**A comparison of crystals that contain gold by maximum instantaneous d-shell moment and maximum lasting d-shell moment**

My calculations with PBEsol+DMFT in w2dynamics 1.1.5 on the bands of Quantum ESPRESSO 7.5 gave the maximum instantaneous d-shell moment and maximum lasting d-shell moment of the 9 crystals that contain gold shown in the table. The crystal structures used here had already been relaxed with r2SCAN. The calculations assume a paramagnet at 600 K. I did not calculate the mean atomic mass, since it can be worked out from the chemical formula alone.

| crystal | structure | max. instantaneous moment of a d shell (μB) | mean atomic mass (u) | max. lasting moment of a d shell (μB) |
|---|---|---|---|---|
| In2NiAgAu | P3m1 | 1.0 | 118.6 | 0.1 |
| AuPd3 | I4/mmm | 0.7 | 129.1 | 0.1 |
| NiAuSnSb | P3m1 | 1.0 | 124.0 | 0.1 |
| MnAu3 | Cu3Au type | 4.0 | 161.5 | 3.9 |
| InNiAu2 | I-4m2 | 1.0 | 141.9 | 0.2 |
| TiGaAu | half-Heusler | 1.6 | 104.9 | 0.1 |
| Nb3Au | Cmmm | 1.7 | 118.9 | 0.1 |
| VAu3 | Cu3Au type | 3.5 | 160.5 | 3.3 |
| AuPd | P4/mmm | 0.6 | 151.7 | 0.0 |

I found the largest maximum instantaneous d-shell moment for MnAu3, at 4.0 μB, while the smallest belongs to AuPd, at 0.6 μB. There is a rough trend in the table. The crystals with a larger maximum lasting d-shell moment usually also have a larger maximum instantaneous d-shell moment. For InNiAu2 and Nb3Au, the relation is reversed. The maximum lasting d-shell moment of InNiAu2 is larger (0.2 μB against 0.1 μB), but its maximum instantaneous d-shell moment is smaller (1.0 μB against 1.7 μB).